Computed values of bulk modulus and elastic constant C11: crystals of space group Fm-3m that contain oxygen

For each of 8 crystals of space group Fm-3m that contain oxygen, the table gives bulk modulus and elastic constant C11. The values come from calculations with PBE, carried out in Quantum ESPRESSO.

```
crystal    bulk modulus (GPa)  C11 (GPa)
Na2NbSbO6              168.52     376.14
Na2TaNbO6              189.37     423.35
Sr2TiPbO6              138.20     254.53
Ba2ZrPbO6              127.09     233.67
Sr2CaMoO6              115.53     236.24
Ba2TiPbO6              130.18     235.40
Ba2CaMoO6              111.04     213.92
HfTiPb2O6              167.96     294.13
```

Across the table, the bulk modulus ranges from 111.04 GPa for Ba2CaMoO6 to 189.37 GPa for Na2TaNbO6. The table shows a tendency for the elastic constant C11 to be higher in crystals whose bulk modulus is higher.

Against the trend, Ba2ZrPbO6, although its bulk modulus (127.09 GPa) is higher than that of Sr2CaMoO6 (115.53 GPa), has an elastic constant C11 of 233.67 GPa, which is lower than the 236.24 GPa of Sr2CaMoO6. Averaged over the 3 crystals that contain barium, the bulk modulus is 122.77 GPa. Over the others it is 155.92 GPa.